The table lists the effective electron mass, lattice parameter c and density of 7 crystals of space group R3 that contain oxygen, calculated with RPBE in SIESTA 5.4.2. The mean atomic mass is derived from the formula alone. Calculations with RPBE usually overestimate volumes slightly, so the densities come out slightly too low.

<table>
<tr><th>crystal</th><th>electron mass (mₑ)</th><th>mean atomic mass (u)</th><th>c (Å)</th><th>density (g/cm³)</th></tr>
<tr><td>Al3InO6</td><td>0.3</td><td>29</td><td>13.493</td><td>4.9</td></tr>
<tr><td>ScAl2InO6</td><td>0.4</td><td>31</td><td>13.447</td><td>4.9</td></tr>
<tr><td>LaYSc2O6</td><td>1.7</td><td>41</td><td>15.181</td><td>4.5</td></tr>
<tr><td>Mg2TiSiO6</td><td>2.1</td><td>22</td><td>13.876</td><td>3.6</td></tr>
<tr><td>Sc3AlO6</td><td>2.6</td><td>26</td><td>14.038</td><td>3.8</td></tr>
<tr><td>Na2TaNbO6</td><td>0.7</td><td>42</td><td>13.921</td><td>5.5</td></tr>
<tr><td>Al2GaInO6</td><td>0.3</td><td>33</td><td>13.634</td><td>5.3</td></tr>
</table>

Where the lattice parameter c is larger, the effective electron mass is usually larger as well. Al2GaInO6 runs against this: its lattice parameter c is larger than that of ScAl2InO6 (13.634 Å against 13.447 Å), yet its effective electron mass is smaller (0.3 mₑ against 0.4 mₑ). A near match in lattice parameter c (13.876 Å for Mg2TiSiO6, 13.921 Å for Na2TaNbO6) comes with a clear gap in effective electron mass (2.1 mₑ against 0.7 mₑ).